Mean nearest-neighbour distance and band gap of crystals of space group P-1

The table lists the mean nearest-neighbour distance and band gap of 8 crystals of space group P-1, calculated with PBEsol in GPAW.

```
crystal        mean nearest-neighbour distance (Å)  band gap (eV)
TaV3B4                                       2.019           0.00
Tl2SiSe3                                     2.542           1.33
Hf4ZnAl2Ga4Ag                                2.728           0.00
Zr2HfSnO8                                    2.076           2.62
Pb8Te6SeS                                    3.091           0.47
AgGeF6                                       1.855           0.00
Hf4ZnAlGa5Ag                                 2.731           0.00
Mg2ZnCoF8                                    1.998           0.48
```

Across the table, the mean nearest-neighbour distance and the band gap vary without a clear connection. Crystals that contain silver, 3 in all, average 0.00 eV in band gap, against 0.98 eV for the remainder. Band gaps calculated with PBEsol usually come out smaller than measured ones. Whether all of these crystals can be made lies outside what these calculations show, and some of them exist only on paper.